For 10 crystals of space group P-4m2 that contain nitrogen, the band gaps were calculated with HSE06 using VASP 6.6.1, and the results are collected in the following table. All calculations start from structures relaxed earlier with PBE. As for the mean atomic mass, it follows from the formula rather than from the calculations.

| crystal | mean atomic mass (u) | band gap (eV) |
|---|---|---|
| Mn3SnN | 60 | 0.00 |
| KAgPbN2 | 76 | 0.00 |
| In2SbN | 91 | 0.00 |
| Mn3AgN | 57 | 0.00 |
| Mn3IrN | 74 | 0.00 |
| KLiPbN2 | 56 | 0.81 |
| RbHfCuN2 | 71 | 1.26 |
| AlBN2 | 16 | 4.38 |
| GaAlN2 | 31 | 3.94 |
| B2PN | 17 | 1.36 |

In most cases, a crystal with a higher mean atomic mass has a smaller band gap. Against this trend, RbHfCuN2 has a higher mean atomic mass than Mn3AgN (71 u and 57 u), but a band gap that is larger, 1.26 eV as opposed to 0.00 eV. These calculations leave open whether each crystal can be made. Several may exist only on paper.